### Band gap and effective electron mass for a set of crystals of space group C2/m

For 9 crystals of space group C2/m, the table gives band gap and effective electron mass. The values come from mBJ calculations that I run in VASP 6.6.1. For the structures, I rely on relaxations done with r2SCAN before the present calculations.

| crystal | band gap (eV) | electron mass (mₑ) |
|---|---|---|
| Y4SiO8 | 5.2 | 1.520 |
| AlInO3 | 4.5 | 0.392 |
| Hf2Zn2GeO8 | 4.4 | 0.544 |
| Sc2AlGa2N5 | 2.2 | 0.612 |
| ScInN2 | 2.2 | 0.563 |
| Ge3PbO8 | 1.9 | 0.254 |
| ZrHfSn2S8 | 1.2 | 0.326 |
| Cd2Pb3Te2Se3 | 0.8 | 0.232 |
| Zn2Pb3Te4Se | 0.8 | 0.280 |

The mean band gap is 4.0 eV among the crystals that contain oxygen (there are 4) and 1.4 eV among the others. I see a tendency for the band gap to be larger in crystals whose effective electron mass is larger. Compare Sc2AlGa2N5 with AlInO3. The effective electron mass is 0.612 mₑ for Sc2AlGa2N5 and 0.392 mₑ for AlInO3. The band gap is 2.2 eV and 4.5 eV. So Sc2AlGa2N5 has the larger effective electron mass and yet the smaller band gap.